The table lists the effective hole mass and effective electron mass of 11 crystals that contain nitrogen, calculated with PBEsol in VASP 6.6.1. Before these calculations, all structures had been relaxed with PBE. The mean atomic mass follows directly from each formula.

```
crystal,structure,hole mass (mₑ),electron mass (mₑ),mean atomic mass (u)
Ge2SiN4,P2_1/m,1.36,0.324,33
Si2GeN4,Pm,1.18,0.394,26
Zr3Ge3N8,C2,0.94,0.737,43
Si3N4,P31c,1.39,0.703,20
Al3InB2N6,P3m1,0.71,0.480,25
Mg2SiSnN4,I-4,1.07,0.246,31
YSc2Al2InN6,P1,2.07,0.475,36
Sc3Al2N5,Immm,0.39,0.317,26
Sc4InN5,C2/m,0.50,0.409,36
Mg2SiGeN4,Pc,1.66,0.289,26
Zr3SiGe2N8,C2,0.82,0.584,40
```

The effective electron mass does not follow the mean atomic mass in any clear way here. Of all entries, Zr3Ge3N8 has the largest effective electron mass (0.737 mₑ) and Mg2SiSnN4 the smallest (0.246 mₑ). Not all of these crystals need be makeable, and calculations of this kind cannot tell. Some exist only on paper.